# Crystals that contain iron: Young's modulus, Poisson's ratio, Debye temperature and density

For 6 crystals that contain iron I calculated the Young's modulus, Poisson's ratio, Debye temperature and density with PBE, using the unnamed code. The results are in the table below. Volumes from PBE usually sit slightly above measured values, so the densities sit slightly below.

<table>
<tr><th>crystal</th><th>structure</th><th>Young's modulus (GPa)</th><th>Poisson's ratio</th><th>elastic Debye temperature (K)</th><th>density (g/cm³)</th></tr>
<tr><td>FeMo</td><td>CsCl type</td><td>177</td><td>0.364</td><td>372.02</td><td>9.26</td></tr>
<tr><td>FeNi3</td><td>Cu3Au type</td><td>251</td><td>0.286</td><td>502.00</td><td>8.65</td></tr>
<tr><td>Fe4Co3Ni</td><td>I4/mmm</td><td>175</td><td>0.345</td><td>415.83</td><td>8.26</td></tr>
<tr><td>GaFe3C</td><td>Pm-3m</td><td>250</td><td>0.310</td><td>530.27</td><td>7.79</td></tr>
<tr><td>FeS2</td><td>Pa-3</td><td>318</td><td>0.163</td><td>721.25</td><td>5.05</td></tr>
<tr><td>K2MgFeF6</td><td>C2/m</td><td>69</td><td>0.285</td><td>396.66</td><td>3.20</td></tr>
</table>

I see a general tendency for a higher Poisson's ratio to go with a higher density. One case against the trend: for Fe4Co3Ni the Poisson's ratio is 0.345 and the density is 8.26 g/cm³, for FeNi3 the Poisson's ratio is 0.286 and the density is 8.65 g/cm³. The higher Poisson's ratio here comes with the lower density. Of all entries, FeMo has the highest density, at 9.26 g/cm³, and K2MgFeF6 has the lowest, at 3.20 g/cm³. FeNi3 and K2MgFeF6 have nearly the same Poisson's ratio (0.286 and 0.285), but clearly different densities (8.65 g/cm³ and 3.20 g/cm³).